**Work function and density of states near the Fermi level of films with (110) faces that contain gold**

With PBE in VASP 6.6.1, the work function and density of states near the Fermi level were calculated for 16 films with (110) faces that contain gold. The results are listed in the table. Before these calculations, the structures had been relaxed with PBEsol.

<table>
<tr><th>crystal</th><th>crystal structure</th><th>film</th><th>work function (eV)</th><th>DOS within 0.2 eV of the Fermi level (states/eV per atom)</th></tr>
<tr><td>Hf4CdAu(110)</td><td>–</td><td>9 Å, Cd at the surface</td><td>4.261</td><td>1.268</td></tr>
<tr><td>Au(110)</td><td>–</td><td>9 Å, Au at the surface</td><td>4.972</td><td>0.319</td></tr>
<tr><td>Li3Au(110)</td><td>Fm-3m</td><td>8.8 Å</td><td>3.159</td><td>0.390</td></tr>
<tr><td>Ta2Au(110)</td><td>–</td><td>14 Å, Au at the surface</td><td>4.332</td><td>1.021</td></tr>
<tr><td>Ti2AuPt(110)</td><td>P4/mmm</td><td>8.0 Å</td><td>4.109</td><td>1.135</td></tr>
<tr><td>Hf2Au(110)</td><td>I4/mmm</td><td>9.1 Å</td><td>3.868</td><td>1.317</td></tr>
<tr><td>Ni6AuPd(110)</td><td>–</td><td>8 Å, Au at the surface</td><td>5.183</td><td>1.614</td></tr>
<tr><td>AgAu2(110)</td><td>–</td><td>9 Å, Ag at the surface</td><td>4.230</td><td>0.324</td></tr>
<tr><td>InAu(110)</td><td>–</td><td>8 Å, Au at the surface</td><td>4.348</td><td>0.297</td></tr>
<tr><td>Ti3Au2Pt(110)</td><td>–</td><td>7 Å, Pt at the surface</td><td>4.063</td><td>1.115</td></tr>
<tr><td>CuAu2(110)</td><td>–</td><td>9 Å, Cu at the surface</td><td>4.472</td><td>0.323</td></tr>
<tr><td>Mn2CoAu(110)</td><td>P4/mmm</td><td>8.4 Å</td><td>4.532</td><td>0.599</td></tr>
<tr><td>TiAu(110)</td><td>Pmma</td><td>7.3 Å</td><td>4.040</td><td>1.014</td></tr>
<tr><td>NiAu2(110)</td><td>–</td><td>9 Å, Ni at the surface</td><td>4.658</td><td>1.202</td></tr>
<tr><td>Ni2AuSn(110)</td><td>Heusler</td><td>6.5 Å</td><td>4.780</td><td>0.618</td></tr>
<tr><td>Zr4Zn2AuPd(110)</td><td>–</td><td>10 Å, Au at the surface</td><td>4.287</td><td>1.082</td></tr>
</table>

At the top of the range in density of states near the Fermi level stands Ni6AuPd(110), with 1.614 states/eV per atom. At the bottom stands InAu(110), with 0.297 states/eV per atom. No clear tendency links the work function to the density of states near the Fermi level in these data. Ta2Au(110) and InAu(110) have nearly the same work function: 4.332 eV and 4.348 eV. Their density of states near the Fermi level differs clearly, 1.021 states/eV per atom against 0.297 states/eV per atom.